For 13 crystals with the cubic perovskite structure, the band gaps were calculated with MS2, using GPAW. The values are given in the table below. The geometries were taken from an earlier relaxation with PBEsol. The mean atomic mass is determined by the formula alone and does not come from the calculations.

| crystal | mean atomic mass (u) | band gap (eV) |
|---|---|---|
| SrRuO3 | 47 | 0.000 |
| PbGeO3 | 66 | 0.000 |
| CsPbI3 | 144 | 1.240 |
| HfGeO3 | 60 | 1.558 |
| KPbBr3 | 97 | 1.596 |
| CsPbBr3 | 116 | 1.607 |
| RbPbBr3 | 106 | 1.615 |
| SiPbO3 | 57 | 1.733 |
| PbTiO3 | 61 | 1.834 |
| TiGeO3 | 34 | 2.143 |
| PbZrO3 | 69 | 2.405 |
| HfPbO3 | 87 | 2.451 |
| CsBaI3 | 130 | 4.268 |

Along KPbBr3 1.596 eV, RbPbBr3 1.615 eV, CsPbBr3 1.607 eV, where only one element moves down its group, the band gap does not follow a single direction. No clear relation between the mean atomic mass and the band gap is seen in this table.